# A comparison of basal-plane product of resistivity and mean free path and formation energy across crystals that contain nitrogen

The basal-plane product of resistivity and mean free path and formation energy shown below were computed for 9 crystals that contain nitrogen using PBE in VASP 6.6.1.

```
crystal,structure,basal-plane product of resistivity and mean free path (×10⁻¹⁶ Ω m²),formation energy (eV/atom)
AlInSbN,R3m,29.27,0.0190
NbAlN2,P3m1,16.89,-0.8855
Al3SbN2,P3m1,14.06,-0.7365
ZrHf2C2N,P3m1,13.58,-1.2979
TaVN,P3m1,10.59,-0.8381
Zr2CrN3,I4/mmm,8.16,-1.2943
HfNbCN,P4/mmm,7.68,-1.1616
TiNbCN,R3m,7.24,-1.1096
ZrTiN2,P4/mmm,6.57,-1.6752
```

The basal-plane product of resistivity and mean free path ranges from 6.57 ×10⁻¹⁶ Ω m² for ZrTiN2 to 29.27 ×10⁻¹⁶ Ω m² for AlInSbN. A higher formation energy generally goes along with a larger basal-plane product of resistivity and mean free path in this set.

Among the departures from this tendency is TiNbCN. Its formation energy of -1.1096 eV/atom exceeds the -1.2979 eV/atom of ZrHf2C2N, whereas its basal-plane product of resistivity and mean free path (7.24 ×10⁻¹⁶ Ω m²) is smaller than the 13.58 ×10⁻¹⁶ Ω m² found for ZrHf2C2N. The 3 crystals that contain aluminium have a mean basal-plane product of resistivity and mean free path of 20.07 ×10⁻¹⁶ Ω m², compared with 8.97 ×10⁻¹⁶ Ω m² for the rest.